For 14 point defects in crystals that contain antimony, the distance to the site's neighbours and density of states near the Fermi level were calculated with HSE06 using the unnamed code, and the results are given below.

```
crystal    crystal structure                      defect  mean distance to neighbours (Å)  DOS within 0.4 eV of the Fermi level (states/eV per atom)
BaZnSnSb2             Cmc2_1  Se-doped, cell of 30 atoms                            3.165                                                      0.140
CuSn2Sb3                  Cc  In-doped, cell of 36 atoms                            2.830                                                      0.151
Sb                      R-3m                    1.85% Au                            2.972                                                      0.194
BaZnPdSb2             P4/nmm  Pb-doped, cell of 30 atoms                            2.833                                                      0.219
ZrHfSbAs              P6_3mc  Nb-doped, cell of 32 atoms                            2.769                                                      0.234
Cu3SbSe4               I-42m                    16.7% Pb                            2.900                                                      0.244
ScPd6Sb               P4/mmm  Ge-doped, cell of 32 atoms                            2.787                                                      0.271
AuSnSb                 P2_13  Se-doped, cell of 24 atoms                            2.736                                                      0.296
InSb                    Cmcm                    16.7% Ga                            3.184                                                      0.300
MnRu2Sb              Heusler  Co-doped, cell of 32 atoms                            2.668                                                      0.367
In7Sb2As5               C2/m  Se-doped, cell of 28 atoms                            2.896                                                      0.390
Ti2SbP              P6_3/mmc                      25% Cd                            3.022                                                      0.402
Cu3SbS4                I-42m                       25% N                            1.963                                                      0.416
Ti2CuSb3               P-4m2  Sn-doped, cell of 24 atoms                            2.896                                                      0.463
```

The density of states near the Fermi level ranges from 0.140 states/eV per atom for Se-doped BaZnSnSb2 to 0.463 states/eV per atom for Sn-doped Ti2CuSb3. Comparing the distance to the site's neighbours with the density of states near the Fermi level across the table reveals no clear pattern. The 3 crystals that contain tin have a mean density of states near the Fermi level of 0.196 states/eV per atom, while the others have one of 0.318 states/eV per atom.